# Point defects in crystals that contain sulfur: maximum atomic spin moment and gap between filled and empty levels

All values below are calculated results, not measurements: maximum atomic spin moment and gap between filled and empty levels of 7 point defects in crystals that contain sulfur, obtained with PBE using ABINIT.

\begin{tabular}{lrrrr}
\hline
crystal & crystal structure & defect & max. spin moment of an atom (μB) & gap between filled and empty levels (eV) \\
\hline
Sr2SnS4 & Ama2 & Sr vacancy (6-fold site), cell of 27 atoms & 0.29 & 0.2 \\
CsHSO4 & P2\_1/c & P-doped, cell of 28 atoms & 0.39 & 0.6 \\
CsLiSO4 & P6\_3 & S vacancy, cell of 27 atoms & 1.42 & 1.7 \\
S & P3\_121 & Bi-doped, cell of 27 atoms & 0.28 & 0.7 \\
KBiS2 & R-3m & Bi vacancy, cell of 27 atoms & 0.13 & 0.0 \\
LiScS2 & R-3m & Sb-doped, cell of 28 atoms & 0.24 & 0.0 \\
BaSeS & Cc & As-doped, cell of 24 atoms & 0.23 & 0.3 \\
\hline
\end{tabular}

Sorting by maximum atomic spin moment roughly sorts by gap between filled and empty levels as well, with a larger maximum atomic spin moment usually meaning a larger gap between filled and empty levels. The Sr vacancy in Sr2SnS4 goes against this: its maximum atomic spin moment is larger than that of Bi-doped S (0.29 μB against 0.28 μB), yet its gap between filled and empty levels is smaller (0.2 eV against 0.7 eV). The largest maximum atomic spin moment in the table belongs to the S vacancy in CsLiSO4 (1.42 μB), the smallest to the Bi vacancy in KBiS2 (0.13 μB).